A table of formation energy, shear modulus and density for crystals of space group Cmmm

Using SIESTA 5.4.2 with PBEsol, we calculated the formation energy, shear modulus and density of 10 crystals of space group Cmmm. The results are tabulated here.

<table>
<tr><th>crystal</th><th>formation energy (eV/atom)</th><th>shear modulus (GPa)</th><th>density (g/cm³)</th></tr>
<tr><td>HfSnO4</td><td>−2.6423</td><td>90</td><td>7.98</td></tr>
<tr><td>TaCr</td><td>0.1522</td><td>80</td><td>13.29</td></tr>
<tr><td>TaAl</td><td>−0.2384</td><td>73</td><td>10.52</td></tr>
<tr><td>CuAg2Rh</td><td>0.2186</td><td>56</td><td>10.82</td></tr>
<tr><td>GeSnO4</td><td>−1.7286</td><td>55</td><td>6.43</td></tr>
<tr><td>Al3Cu</td><td>−0.0467</td><td>51</td><td>4.08</td></tr>
<tr><td>Ta2S5</td><td>−0.7353</td><td>40</td><td>5.21</td></tr>
<tr><td>MgZnF4</td><td>−3.0327</td><td>39</td><td>4.00</td></tr>
<tr><td>Mg3Sn</td><td>−0.1183</td><td>24</td><td>3.50</td></tr>
<tr><td>CdCoF4</td><td>−1.9145</td><td>22</td><td>5.12</td></tr>
</table>

In general, shear modulus and density rise together in this set. An exception is HfSnO4, whose shear modulus of 90 GPa exceeds that of CuAg2Rh (56 GPa), yet whose density (7.98 g/cm³) is lower than that of CuAg2Rh (10.82 g/cm³). A further exception is MgZnF4: its shear modulus of 39 GPa is higher than the 22 GPa of CdCoF4, yet its density of 4.00 g/cm³ is lower than that of CdCoF4 (5.12 g/cm³).